### Bulk modulus, Young's modulus and formation energy of crystals that contain fluorine

The table below lists the bulk modulus, Young's modulus and formation energy of 13 crystals that contain fluorine, and every value in it was calculated with PET-MAD-S 1.6 in UPET 0.3.1.

| crystal | structure | bulk modulus (GPa) | Young's modulus (GPa) | formation energy (eV/atom) |
|---|---|---|---|---|
| LuYF6 | Fm-3m | 81.9 | 80.28 | -4.379 |
| YSc2F9 | Cmmm | 88.8 | 95.89 | -4.309 |
| SrCa2F6 | P-3m1 | 80.4 | 100.83 | -4.258 |
| Ba2HF3 | R3m | 51.6 | 69.40 | -3.334 |
| CsK3F4 | Pm-3m | 32.6 | 43.96 | -2.888 |
| Cs2NaBiF6 | P4/mmm | 36.2 | 54.14 | -2.820 |
| Y4N3F3 | C2 | 102.6 | 92.41 | -2.764 |
| BaPbCl2F2 | R-3m | 36.4 | 23.24 | -2.560 |
| NaTlF4 | R-3m | 64.5 | 64.82 | -2.404 |
| ZnTlF3 | cubic perovskite | 81.4 | 85.23 | -2.376 |
| LiBiF6 | R-3 | 20.7 | 47.49 | -2.369 |
| CsPbIF2 | Pmmm | 26.2 | 15.13 | -2.254 |
| Cs2PtCl5F | I4mm | 12.1 | 18.36 | -1.669 |

The Young's modulus and the formation energy generally move in opposite directions here: where the Young's modulus is higher, the formation energy is usually lower. The comparison of ZnTlF3 with CsK3F4 goes against the trend. Although ZnTlF3 has the higher Young's modulus of the two, 85.23 GPa rather than 43.96 GPa, its formation energy is higher: -2.376 eV/atom against -2.888 eV/atom. A second exception comes from Y4N3F3 and Ba2HF3. Of the two, Y4N3F3 has the higher Young's modulus, 92.41 GPa against 69.40 GPa, yet its formation energy of -2.764 eV/atom is higher than the -3.334 eV/atom of Ba2HF3. If we separate the crystals that contain yttrium from the others, we find a mean formation energy of -3.817 eV/atom for these 3 and -2.693 eV/atom for the remaining ones.